### A table of Young's modulus, minimum optical phonon frequency and volume per atom for crystals that contain scandium

The table lists the Young's modulus, minimum optical phonon frequency and volume per atom of 20 crystals that contain scandium. All values were calculated with MACE-MPA-0 in MACE 0.3.16.

```
crystal	Young's modulus (GPa)	min. optical phonon at Γ (cm⁻¹)	volume per atom (Å³)
ScPO4 (Cmmm)	309.97	72	9.7
ScAlGaN3 (P3m1)	290.86	112	9.9
Sc2AlN3 (P-3m1)	350.09	180	10.5
ScAsO4 (Cmmm)	235.35	127	11.0
ScZn4AlO7 (P6_3/mmc)	148.86	26	11.7
LuScAl2O6 (P3m1)	116.94	36	12.1
Sc2AlGaCd2O8 (Pm)	110.92	65	12.4
ScGaIn2O6 (P-6m2)	166.90	75	12.6
YSc2In2N5 (R3m)	261.93	78	12.7
MgSc4CdO8 (F-43m)	156.22	119	12.8
ScInO3 (P6_3/mmc)	147.57	67	13.2
Sc2Hf2InN5 (R-3m)	160.73	36	13.5
LaScO3 (C2/c)	186.02	46	13.6
ScFe5 (P6/mmm)	196.68	119	13.6
LaYSc2O6 (P-3m1)	161.71	81	14.5
ScCoPd (Imma)	117.20	-31	15.7
Ba3Sc2O6 (I4/mmm)	111.58	64	17.3
RbScZnN2 (P-4m2)	54.76	47	19.5
Sc2AgAu (Heusler)	94.70	41	20.1
RbMgScN2 (P-4m2)	46.82	20	20.6
```

The minimum optical phonon frequency ranges from -31 cm⁻¹ for ScCoPd to 180 cm⁻¹ for Sc2AlN3. The minimum optical phonon frequency largely follows the Young's modulus. Crystals with a higher Young's modulus mostly show a higher minimum optical phonon frequency. ScPO4 and MgSc4CdO8 go against this trend. The Young's modulus of ScPO4 is higher (309.97 GPa against 156.22 GPa). Yet its minimum optical phonon frequency is lower: 72 cm⁻¹ against 119 cm⁻¹.

In the phonon table, a negative frequency represents an imaginary one. An imaginary frequency implies that the structure is unstable in this form. The results do not establish that all these crystals can be prepared. A number of them are known only in theory.